**Calculated densities of states near the Fermi level of crystals that contain niobium**

Here are the densities of states near the Fermi level I calculated for 9 crystals that contain niobium, using PBE+rVV10L as implemented in VASP. For the structures, I took the ones previously relaxed with r2SCAN. The mean atomic mass follows from the formula of each crystal and is not one of the calculated results.

\begin{tabular}{lrr}
\hline
crystal & mean atomic mass (u) & DOS within 0.2 eV of the Fermi level (states/eV per atom) \\
\hline
HfTaNbN3 (I4mm) & 82.39 & 0.366 \\
SrNb2SnO6 (P4/mmm) & 48.81 & 0.346 \\
NbWSi4 (Amm2) & 64.85 & 0.562 \\
HfNbVN3 (I4mm) & 60.73 & 0.546 \\
Ti2NbCN2 (I4mm) & 38.11 & 0.327 \\
HfTiNbN3 (I4mm) & 60.21 & 0.333 \\
NbAg (Pmma) & 100.39 & 0.630 \\
SrNb2PbO6 (P4/mmm) & 57.66 & 0.315 \\
LaNbAlPbO6 (F-43m) & 56.20 & 0.528 \\
\hline
\end{tabular}

The density of states near the Fermi level follows the mean atomic mass fairly well, in the sense that crystals whose mean atomic mass is higher mostly have a higher density of states near the Fermi level too. HfTaNbN3 and HfNbVN3 go against the trend. With a mean atomic mass of 82.39 u, HfTaNbN3 lies above HfNbVN3 at 60.73 u, while its density of states near the Fermi level is lower, at 0.366 states/eV per atom against 0.546 states/eV per atom.